# Ionisation energy, band gap and electron affinity of sheets that contain chromium

The 6 sheets that contain chromium in the table below were treated with LDA in CP2K 2026.2, and their calculated ionisation energy, band gap and electron affinity are listed. Prior to these calculations, all structures were relaxed with rev-vdW-DF2.

| crystal | form | ionisation energy (eV) | band gap (eV) | electron affinity (eV) |
|---|---|---|---|---|
| CrSBr | single layer | 5.984 | 0.3 | 5.705 |
| CrPS4 | 2 layers | 5.600 | 0.5 | 5.104 |
| CrSiTe3 | 2 layers | 5.298 | 0.6 | 4.746 |
| CrAgP2Se6 | single layer | 5.509 | 0.8 | 4.683 |
| CrBr3 | 3 layers | 6.355 | 1.2 | 5.153 |
| CrCl3 | 2 layers | 6.635 | 1.5 | 5.134 |

In general, the electron affinity tends to be larger where the ionisation energy is higher. The comparison of CrCl3 with CrSBr runs counter to this trend. Although CrCl3 has the higher ionisation energy of the two (6.635 eV against 5.984 eV), its electron affinity is smaller (5.134 eV against 5.705 eV). At 5.705 eV, the electron affinity of CrSBr is the largest in the set. The smallest value, 4.683 eV, belongs to CrAgP2Se6.